A table of bulk modulus, Poisson's ratio and refractive index for crystals that contain caesium

The table below lists the bulk modulus, Poisson's ratio and refractive index of 13 crystals that contain caesium, all calculated with PBEsol in VASP 6.6.1.

| crystal | structure | bulk modulus (GPa) | Poisson's ratio | long-wavelength refractive index |
|---|---|---|---|---|
| Cs3AgO | P6_3/mmc | 8 | 0.2847 | 2.33 |
| Cs2SnBr3Cl3 | Fmm2 | 11 | 0.2632 | 1.81 |
| Cs2TeCl6 | Fm-3m | 11 | 0.2636 | 1.84 |
| CsAg2Br3 | Cmcm | 12 | 0.3134 | 1.93 |
| CsGeF3 | R3c | 13 | 0.3366 | 1.61 |
| Cs2BrCl | R-3m | 14 | 0.3028 | 1.61 |
| Cs2RbKS6 | Cm | 16 | 0.2747 | 2.03 |
| Cs2AgBiI5Br | I4mm | 23 | 0.3328 | 2.66 |
| CsRbMgSe2 | P-4m2 | 24 | 0.3260 | 2.16 |
| CsRbNa2Be2F8 | P3 | 26 | 0.3426 | 1.37 |
| CsK3F4 | Pm-3m | 30 | 0.2882 | 1.46 |
| Cs2NaYF6 | Fm-3m | 37 | 0.2703 | 1.53 |
| CsLaS2 | R-3m | 41 | 0.2709 | 2.23 |

Knowing the bulk modulus of a crystal in this set tells you little about its refractive index. Splitting the table, the 4 entries that contain fluorine come out at a mean refractive index of 1.49, compared with 2.07 for the remainder.